The table below lists the Fermi velocity, density of states near the Fermi level, mean nearest-neighbour distance and density of 9 crystals of two elements, all calculated with PW91 in VASP.

```
crystal	structure	mean Fermi velocity (×10⁵ m/s)	DOS within 0.2 eV of the Fermi level (states/eV per atom)	mean nearest-neighbour distance (Å)	density (g/cm³)
AuSn	NiAs type	11.425	0.3	2.87	10.95
Si2Sn	antifluorite	10.469	0.6	2.85	4.08
NbW	Cmmm	7.350	0.6	2.80	13.49
NbMo	Cmmm	7.563	0.6	2.79	9.25
Ga3W	I4/mmm	3.434	0.7	2.72	10.45
NiPd	R-3m	2.752	1.7	2.63	10.24
Al2Pt	antifluorite	9.912	0.4	2.58	7.85
CoRh	CsCl type	2.859	1.6	2.57	10.27
TaN	zinc blende	3.858	0.6	2.06	11.97
```

Of all the entries, AuSn comes out with the largest mean nearest-neighbour distance (2.87 Å) and TaN with the smallest mean nearest-neighbour distance (2.06 Å). Broadly speaking, crystals whose Fermi velocity is higher mostly have a larger mean nearest-neighbour distance too.

Comparing TaN and NiPd shows an exception. The Fermi velocity is higher for TaN (3.858 ×10⁵ m/s) than for NiPd (2.752 ×10⁵ m/s). The mean nearest-neighbour distance, however, is smaller for TaN (2.06 Å) than for NiPd (2.63 Å). Another counter-example: although Al2Pt has a higher Fermi velocity than NbW (9.912 ×10⁵ m/s and 7.350 ×10⁵ m/s respectively), its mean nearest-neighbour distance is smaller, at 2.58 Å compared with 2.80 Å. Measured volumes are usually slightly smaller than those from PW91, so the densities here are likely to be slightly low.